### Crystals of the Cu3Au type: calculated density of states near the Fermi level, lattice parameter a and Fermi velocity

This table collects calculated density of states near the Fermi level, lattice parameter a and Fermi velocity for 13 crystals of the Cu3Au type, obtained with optB88-vdW in CP2K. Values of mean atomic mass follow from each formula and are not outputs of the calculations.

```
crystal  DOS within 0.2 eV of the Fermi level (states/eV per atom)  a (Å)  mean atomic mass (u)  mean Fermi velocity (×10⁵ m/s)
NbRu3                                                        1.151   3.91                  99.0                            4.83
Rb3Sr                                                        1.057   6.80                  86.0                            4.60
TiZn3                                                        0.824   3.93                  61.0                            3.47
LuPt3                                                        0.729   4.08                 190.1                            3.85
ZrIr3                                                        0.724   3.98                 167.0                            5.01
YPt3                                                         0.721   4.13                 168.5                            3.99
ScPd3                                                        0.711   4.00                  91.1                            3.56
YPb3                                                         0.633   4.94                 177.6                            6.11
YIn3                                                         0.441   4.66                 108.3                            7.50
NbIr3                                                        0.407   3.93                 167.4                            6.01
TaIr3                                                        0.366   3.92                 189.4                            6.08
NbZn3                                                        0.364   3.95                  72.3                            5.29
ScAl3                                                        0.320   4.11                  31.5                            7.42
```

As a tendency, Fermi velocity and density of states near the Fermi level move in opposite directions across these crystals. Against this tendency, NbRu3 combines a higher Fermi velocity than ScPd3 (4.83 ×10⁵ m/s against 3.56 ×10⁵ m/s) with a density of states near the Fermi level that is higher (1.151 states/eV per atom against 0.711 states/eV per atom). The highest Fermi velocity in the table belongs to YIn3 (7.50 ×10⁵ m/s), the lowest to TiZn3 (3.47 ×10⁵ m/s).